Below are the elastic constant C12, volume per atom and elastic constant C11 of 8 elemental crystals. All values were calculated with SevenNet-0 in SevenNet.

```
crystal  structure  C12 (GPa)  volume per atom (Å³)  C11 (GPa)
Sb           Pm-3m        7.1                 29.98        122
Sn           Pm-3m        7.6                 29.52         99
Mg             bcc       33.3                 22.79         31
Au          I4/mmm      124.9                 18.38        110
Ti             bcc       91.7                 17.20         97
Al             hcp       64.9                 16.46        113
Pd             fcc      150.1                 15.47        192
C          diamond      266.5                  5.69        642
```

Where the elastic constant C12 was higher, the volume per atom was usually smaller. Au and Al went against this. Au had the higher elastic constant C12, 124.9 GPa against 64.9 GPa, but its volume per atom, 18.38 Å³, was larger than the 16.46 Å³ of Al. Sb had the largest volume per atom, 29.98 Å³, and C the smallest, 5.69 Å³.